Calculated values of band gap and effective electron mass for crystals of space group P4/mmm

The following table contains the calculated band gap and effective electron mass for 11 crystals of space group P4/mmm. All values were obtained with vdW-DF-cx in SIESTA 5.4.2. The geometries used here were taken from earlier relaxations with PBEsol.

```
crystal      band gap (eV)  electron mass (mₑ)
Ba4Zr3SnO12            2.7               0.577
BaCaHf2O6              3.6               0.463
Ca2ZrSnO6              3.5               0.359
TiGe2SnO6              1.5               0.279
Sr2HfPbO6              0.7               0.212
BaSn3Pb2O9             0.9               0.204
KLaSn2O6               1.3               0.189
BaCa2Sn3O9             1.1               0.187
BaCaSn2O6              1.0               0.172
BaSr2Sn3O9             0.9               0.167
Ba2SrSn3O9             0.7               0.151
```

Grouping the crystals showed that the 3 that contain strontium had an average band gap of 0.8 eV, while the remaining ones had an average of 1.9 eV. A tendency was seen for the effective electron mass to be larger in crystals with a larger band gap. For BaCaSn2O6 and Sr2HfPbO6, the relation was reversed: BaCaSn2O6 had the larger band gap (1.0 eV, compared with 0.7 eV), yet its effective electron mass (0.172 mₑ) was smaller than that of Sr2HfPbO6 (0.212 mₑ). BaCa2Sn3O9 and BaSn3Pb2O9 were also an exception: BaCa2Sn3O9 had the larger band gap (1.1 eV against 0.9 eV), yet its effective electron mass was smaller than that of BaSn3Pb2O9 (0.187 mₑ against 0.204 mₑ).

Calculations of this kind do not show whether all of these crystals can be made, and some of them exist only on paper.